Worked example: ionisation energy and minimum direct gap of single layers

Consider the following 9 single layers. Their ionisation energy and minimum direct gap were calculated using GPAW 26.7.0 at the HSE06@PBE level, and the results are given in the table. It should be borne in mind that the atomic positions and cell shapes come from a prior relaxation with r2SCAN+D3(BJ).

```
crystal     ionisation energy (eV)  minimum direct gap (eV)
B2AsN                        5.693                     2.15
GaIn3Te4                     5.742                     2.06
Sn4TeSe4S3                   6.402                     1.38
PtSnSe2S2                    6.558                     2.27
PbI2                         6.812                     3.59
As2O3                        6.817                     5.59
AlHO2                        6.932                     5.88
HfSn2S6                      7.213                     2.46
ZnGeCl6                      8.710                     4.05
```

Crystals with a higher ionisation energy tend, on the whole, to have a larger minimum direct gap as well. Compare Sn4TeSe4S3 with B2AsN: Sn4TeSe4S3 has the higher ionisation energy, 6.402 eV as against 5.693 eV, and yet its minimum direct gap (1.38 eV) is smaller than that of B2AsN (2.15 eV). Looking down the minimum direct gap column, the values run from 1.38 eV for Sn4TeSe4S3 up to 5.88 eV for AlHO2. The ionisation energy hardly distinguishes PbI2 (6.812 eV) from AlHO2 (6.932 eV), yet their minimum direct gaps differ markedly, at 3.59 eV and 5.88 eV.